## Distance to the site's neighbours and change in volume per atom of point defects in crystals that contain lithium

We calculated the distance to the site's neighbours and change in volume per atom of 9 point defects in crystals that contain lithium with PBE, running the calculations in GPAW 26.7.0. The table gathers the results.

| crystal | crystal structure | defect | mean distance to neighbours (Å) | change in volume (%) |
|---|---|---|---|---|
| LiH | rock salt | Ga-doped, cell of 54 atoms | 2.2503 | 4.41 |
| Na3Li3Bi2 | P-6m2 | Te-doped, cell of 24 atoms | 3.2903 | 0.91 |
| Li | hcp | Zn-doped, cell of 36 atoms | 2.9406 | -2.57 |
| RbLi2H3 | P-3m1 | 25% Mg | 2.2146 | 4.06 |
| LiBr | rock salt | 12.5% Mn | 2.7744 | 1.17 |
| Li2AlInS4 | I-4 | Ga-doped, cell of 32 atoms | 2.3316 | -1.48 |
| LiCuAu | Imma | 25% Al | 3.0969 | -1.49 |
| NaLiC2 | Imm2 | Ca-doped, cell of 32 atoms | 2.5430 | 2.53 |
| Li6LaYBi4 | P2/m | Ge-doped, cell of 24 atoms | 3.0110 | -2.55 |

Sort the rows by distance to the site's neighbours and the change in volume per atom mostly drops as you go, so a larger distance to the site's neighbours usually means a smaller change in volume per atom. The trend breaks for Te-doped Na3Li3Bi2 and Zn-doped Li: Te-doped Na3Li3Bi2 has a larger distance to the site's neighbours (3.2903 Å, against 2.9406 Å for Zn-doped Li), but the change in volume per atom of Te-doped Na3Li3Bi2 is larger, at 0.91 % against -2.57 %. LiBr with 12.5% Mn and Ga-doped Li2AlInS4 break the trend as well: LiBr with 12.5% Mn has the larger distance to the site's neighbours (2.7744 Å against 2.3316 Å), yet its change in volume per atom of 1.17 % is larger than the -1.48 % of Ga-doped Li2AlInS4. Of all the crystals listed, Te-doped Na3Li3Bi2 has the largest distance to the site's neighbours and RbLi2H3 with 25% Mg the smallest distance to the site's neighbours, with 3.2903 Å and 2.2146 Å.